Comparing volume per atom, density and band gap across crystals of space group Cm that contain selenium

We calculated the volume per atom, density and band gap of 7 crystals of space group Cm that contain selenium with PBEsol. The calculations were run in Quantum ESPRESSO 7.5. The results are in the table. The mean atomic mass is fixed by the formula. The calculations do not change it.

```
crystal      volume per atom (Å³)  mean atomic mass (u)  density (g/cm³)  band gap (eV)
CdPbSe2                     25.18                 119.4             7.87          0.432
Sn2Sb2Te4Se                 31.42                 118.9             6.28          0.000
Cd4Te3Se                    32.78                 113.9             5.77          0.388
Zn2TeSe                     25.08                  84.3             5.58          0.877
Zn3CdSe4                    23.74                  78.1             5.46          0.929
Zn5PbSe3S3                  22.74                  72.3             5.28          0.883
Zn2SeS                      20.68                  60.4             4.85          1.598
```

The band gap is largest for Zn2SeS, at 1.598 eV. It is smallest for Sn2Sb2Te4Se, at 0.000 eV. Crystals with a larger band gap mostly have a smaller volume per atom. This is a trend, not a strict rule.

The trend does not hold for Cd4Te3Se and Sn2Sb2Te4Se. Cd4Te3Se has a band gap of 0.388 eV and Sn2Sb2Te4Se one of 0.000 eV. Still, the volume per atom of Cd4Te3Se is larger: 32.78 Å³ against 31.42 Å³. The 4 crystals that contain zinc have a mean band gap of 1.072 eV. For the rest, the mean is 0.273 eV.